Minimum direct gaps calculated for crystals that contain aluminium

Listed here are 9 crystals that contain aluminium together with their minimum direct gaps, which were obtained from PW91 calculations in FLEUR. The geometries used here come from an earlier relaxation with PBEsol. The mean atomic mass is not a calculated result but follows directly from the chemical formula.

```
crystal	minimum direct gap (eV)	mean atomic mass (u)
AlN (NiAs type)	5.1	20.49
AlN (rock salt)	5.7	20.49
AlF3 (ReO3 type)	8.6	20.99
ScAl3N4 (P3m1)	3.1	22.74
NbAlO4 (P2/c)	3.5	30.65
GaAlN2 (Pmc2_1)	3.0	31.18
LaScAl2O6 (Fm-3m)	1.8	33.38
LuAl3O6 (R3)	5.3	35.19
ScAlInN3 (I4mm)	1.0	38.13
```

There is a general tendency for the minimum direct gap to be smaller where the mean atomic mass is higher. One deviation concerns LuAl3O6 and ScAl3N4, where the mean atomic mass is higher for LuAl3O6 (35.19 u, compared with 22.74 u for ScAl3N4) but the minimum direct gap of LuAl3O6 (5.3 eV) is larger than that of ScAl3N4 (3.1 eV). Among these crystals, AlF3 has the largest minimum direct gap, 8.6 eV, and ScAlInN3 the smallest minimum direct gap, 1.0 eV. On average, crystals that contain scandium (3 of them) show a minimum direct gap of 2.0 eV, and the others one of 5.2 eV.